The following table holds 11 films with (100) faces. For each of them the density of states near the Fermi level and surface energy were calculated with WC, and the program used was SIESTA.

| crystal | crystal structure | film | DOS within 0.2 eV of the Fermi level (states/eV per atom) | surface energy (J/m²) |
|---|---|---|---|---|
| NiGe(100) | Pnma | 7.9 Å | 0.55 | 2.1 |
| NiSi2P3(100) | Imm2 | 5.2 Å | 0.60 | 1.1 |
| TiSi(100) | Cmmm | 7.3 Å | 0.71 | 1.8 |
| TiWO4(100) | I-4m2 | 3.9 Å | 0.51 | 1.0 |
| KNi2Se2(100) | I4/mmm | 5.8 Å | 1.27 | 0.6 |
| PdS2(100) | Pbca | 8.3 Å | 0.33 | 0.8 |
| LaRhGe3(100) | I4mm | 4.4 Å | 0.69 | 1.2 |
| La2Sb(100) | I4/mmm | 6.9 Å | 1.51 | 1.0 |
| NbW(100) | Cmmm | 9.6 Å | 1.25 | 3.8 |
| PdPtSiGe(100) | Pmn2_1 | 5.4 Å | 0.49 | 1.6 |
| Cu3Sn(100) | Pmmn | 4.3 Å | 0.51 | 1.4 |

For these crystals, the surface energy does not rise or fall in any regular way with the density of states near the Fermi level. Of all the crystals in the table, La2Sb(100) has the highest density of states near the Fermi level, 1.51 states/eV per atom, and PdS2(100) the lowest, 0.33 states/eV per atom. Although KNi2Se2(100) and NbW(100) are nearly equal in density of states near the Fermi level, at 1.27 states/eV per atom and 1.25 states/eV per atom, they differ clearly in surface energy, at 0.6 J/m² and 3.8 J/m².